Using SIESTA with vdW-DF2, I calculated the net spin moments per atom of 6 crystals that contain nickel, as listed below. The geometries came from an earlier relaxation with PBE. The mean atomic mass did not need a calculation and simply followed from the chemical formula.

\begin{tabular}{lrr}
\hline
crystal & mean atomic mass (u) & net moment per atom (μB) \\
\hline
Ni4Pd (Immm) & 68.2 & 0.575 \\
VNiSi (half-Heusler) & 45.9 & 0.327 \\
Co8Ni3Ir3 (P3m1) & 87.4 & 1.204 \\
Co2Ni6Pd3Pt (Pmm2) & 82.0 & 0.749 \\
Mn2Ni6Pd3Pt (Pmm2) & 81.4 & 1.040 \\
NaNiO2 (C2/m) & 28.4 & 0.000 \\
\hline
\end{tabular}

Of all the crystals in the table, Co8Ni3Ir3 came out with the largest net spin moment per atom, 1.204 μB, while NaNiO2 came out with the smallest net spin moment per atom, 0.000 μB. Crystals with a higher mean atomic mass mostly had a larger net spin moment per atom as well. One exception was Co2Ni6Pd3Pt: its mean atomic mass was higher than that of Mn2Ni6Pd3Pt (82.0 u against 81.4 u), yet its net spin moment per atom was smaller (0.749 μB against 1.040 μB).